All values in the table were calculated with PW91 in PySCF and give the density of states near the Fermi level and Fermi velocity of 13 elemental crystals. The calculations use structures previously relaxed with PBEsol.

```
crystal        DOS within 0.2 eV of the Fermi level (states/eV per atom)  mean Fermi velocity (×10⁵ m/s)
Pd (fcc)                                                            2.01                             3.1
In (P6/mmm)                                                         0.57                            13.2
Sn (Cmmm)                                                           0.54                            13.7
Au (bcc)                                                            0.27                            14.6
Pb (fcc)                                                            0.49                            14.6
Ag (P6_3/mmc)                                                       0.26                            14.0
Ag (fcc)                                                            0.26                            14.5
Fe (bcc)                                                            0.91                             4.2
Ge (hcp)                                                            0.42                            14.7
W (bcc)                                                             0.45                             8.3
Er (fcc)                                                           14.54                             0.5
Rh (fcc)                                                            1.27                             6.2
In (I4/mmm)                                                         0.44                            15.3
```

The crystals with a higher density of states near the Fermi level mostly have a lower Fermi velocity. Compared with Ag (P6_3/mmc), In (I4/mmm) has the higher density of states near the Fermi level (0.44 states/eV per atom against 0.26 states/eV per atom), yet its Fermi velocity is higher, at 15.3 ×10⁵ m/s against 14.0 ×10⁵ m/s.